**Calculated band gaps of crystals of three elements**

The table lists the band gaps of 7 crystals of three elements, calculated with r2SCAN in GPAW 26.7.0. Structures: relaxed in advance with PBEsol, not with the method used for these values. No calculation is needed for the mean atomic mass, which follows from the formula.

| crystal | mean atomic mass (u) | band gap (eV) |
|---|---|---|
| CsMgF3 (cubic perovskite) | 43 | 8.094 |
| Hg4TeS3 (P-43m) | 128 | 0.000 |
| Ge3Pb2C3 (P3m1) | 84 | 0.000 |
| TiPtSi2 (Pmn2_1) | 75 | 0.000 |
| Li2MnF6 (Cmmm) | 20 | 1.464 |
| Sc2GaN3 (I4/mmm) | 34 | 0.826 |
| MgSnN2 (R-3m) | 43 | 2.487 |

Most crystals with a higher mean atomic mass show a smaller band gap. One exception is CsMgF3 against Li2MnF6: CsMgF3 has the higher mean atomic mass (43 u against 20 u), yet its band gap is larger (8.094 eV against 1.464 eV).